Computed mean nearest-neighbour distance, band gap and formation energy of crystals that contain oxygen

This table holds calculated mean nearest-neighbour distance, band gap and formation energy for 14 crystals that contain oxygen. The calculations used SCAN and were run in VASP 6.6.1.

```
crystal            structure  mean nearest-neighbour distance (Å)  band gap (eV)  formation energy (eV/atom)
BaSrHf2O6              Fm-3m                                 2.23          4.206                     −3.7461
BaZrO3      cubic perovskite                                 2.28          3.665                     −3.6945
Ba2HfTiO6              Fm-3m                                 2.18          2.828                     −3.6253
SrHf2CdO6              Fm-3m                                 2.20          0.263                     −3.1417
Sr2TiSnO6              Fm-3m                                 2.13          3.509                     −3.0232
LaTiAlGeO6             F-43m                                 2.04          2.838                     −2.9774
LaAl2BiO6              P-3m1                                 1.96          2.457                     −2.7435
B2O3                  P3_121                                 1.37          7.306                     −2.6181
SrNbAsO6                P312                                 1.94          2.680                     −2.4651
MgTaO3      cubic perovskite                                 2.14          0.000                     −2.4244
Ca3SiO                 Pm-3m                                 2.54          0.151                     −1.6482
Cs2O                    Pnma                                 2.74          2.262                     −1.1074
As2SeO2               I4/mmm                                 2.29          0.000                     −0.5185
PtO                 P4_2/mmc                                 2.04          0.000                     −0.4289
```

The band gap and the formation energy tend to move in opposite directions in this set. An exception to this is B2O3. Its band gap (7.306 eV) is larger than that of Ba2HfTiO6 (2.828 eV), yet its formation energy (−2.6181 eV/atom) is higher than the −3.6253 eV/atom of Ba2HfTiO6.